# Table: transverse speed of sound and volume per atom for crystals of four elements

This table holds the transverse speed of sound and volume per atom for 18 crystals of four elements. None of it is measured: the numbers were computed with PET-OMAD-S, using UPET 0.3.1. The mean atomic mass is not a calculated result. It follows directly from the formula.

| crystal | structure | transverse speed of sound (km/s) | volume per atom (Å³) | mean atomic mass (u) |
|---|---|---|---|---|
| BaZnAsF | P4/nmm | 2.20 | 20.8 | 74 |
| Ga4In3As5N2 | R3m | 1.91 | 21.3 | 73 |
| GaBiSbP | Pmm2 | 1.45 | 27.0 | 108 |
| Ti2Al2RhRu3 | P4/mmm | 3.48 | 13.7 | 69 |
| Mg8TeSe4S3 | R-3m | 3.31 | 19.9 | 46 |
| Zr8TeSe3N8 | Imm2 | 3.38 | 15.3 | 60 |
| TaNb2WC2 | P3m1 | 2.68 | 13.3 | 96 |
| ZrTi2VN2 | Amm2 | 4.67 | 12.5 | 44 |
| ZrTiTaSi6 | P2 | 4.02 | 14.8 | 54 |
| AlAgHg2Se4 | I-42m | 1.54 | 26.3 | 106 |
| Ti3NbSi2Ge2 | Pmmm | 2.70 | 15.2 | 55 |
| La2ZnNiS6 | R-3 | 2.02 | 19.1 | 59 |
| YSc2In2N5 | R3m | 3.96 | 12.3 | 48 |
| MgSc2AlAg4 | P4/nmm | 2.12 | 17.8 | 72 |
| Li2MgZnAs2 | P-4m2 | 3.11 | 18.2 | 42 |
| Cu2HgSiSe4 | I-42m | 1.90 | 22.0 | 84 |
| MgSnPbSe3 | P3m1 | 1.97 | 25.0 | 98 |
| ZrTi3Ni4Sn4 | P-43m | 3.03 | 17.3 | 79 |

If you sort by volume per atom, you will see the transverse speed of sound fall as the volume per atom rises for most of the crystals, though not for every one. For Mg8TeSe4S3 and TaNb2WC2 the rule breaks down. The volume per atom is 19.9 Å³ for Mg8TeSe4S3 and 13.3 Å³ for TaNb2WC2, while the transverse speed of sound is 3.31 km/s for Mg8TeSe4S3 and 2.68 km/s for TaNb2WC2, so the transverse speed of sound of Mg8TeSe4S3 is higher.

No crystal in the table has a transverse speed of sound above that of ZrTi2VN2 (4.67 km/s) or below that of GaBiSbP (1.45 km/s). For the 4 entries that contain zirconium, the mean transverse speed of sound comes to 3.77 km/s. For all other entries it is 2.45 km/s.